# A look at band gap and surface energy in films that contain zinc

The following table brings together 8 films that contain zinc, with band gap and surface energy for each, as calculated with PBEsol in the unnamed program.

```
crystal,crystal structure,film,band gap (eV),surface energy (J/m²)
TaZn2N3(100),Cmc2_1,9.7 Å,2.15,1.059
EuZn2P2(11-20),P-3m1,8.0 Å,0.00,0.906
Ba2ZnAsN(010),P2_1/m,8.3 Å,0.79,0.764
Zn2Al7(10-10),P-31m,4.2 Å,0.00,1.087
Zn5TeSe2S2(010),Imm2,8.0 Å,1.53,0.393
Mg3Zn2O5(110),I4/mmm,8.5 Å,2.18,0.895
SrZnO2(010),Pnma,6.6 Å,1.78,0.987
BaZn2P2(100),I4/mmm,5.9 Å,0.00,0.993
```

In this set of crystals, the band gap does not appear to depend in any clear way on the surface energy. A near tie in surface energy (0.906 J/m² for EuZn2P2(11-20), 0.895 J/m² for Mg3Zn2O5(110)) does not carry over to the band gap, which is 0.00 eV for EuZn2P2(11-20) and 2.18 eV for Mg3Zn2O5(110).